## Band gap and mean nearest-neighbour distance of crystals that contain selenium

We calculated the band gap and mean nearest-neighbour distance of 9 crystals that contain selenium with PBE. The runs were done in CP2K 2026.2. The table shows the results.

| crystal | structure | band gap (eV) | mean nearest-neighbour distance (Å) |
|---|---|---|---|
| RbKLa2Se4 | C2/m | 2.1 | 3.15 |
| Pb7Se5S2 | Immm | 0.4 | 3.05 |
| Pb2SeS | Pmn2_1 | 0.3 | 3.00 |
| AgSbTeSe | P3m1 | 0.0 | 2.96 |
| GeSnSeS | R3m | 0.3 | 2.74 |
| Cd5Se2S3 | R3m | 0.6 | 2.60 |
| CrAgSe2 | R3m | 0.3 | 2.56 |
| AlGaSe3 | Cm | 0.6 | 2.48 |
| TeSe5 | C2 | 0.7 | 2.47 |

The mean nearest-neighbour distance is largest for RbKLa2Se4 (3.15 Å) and smallest for TeSe5 (2.47 Å). The mean nearest-neighbour distance and the band gap show no clear relation in this table.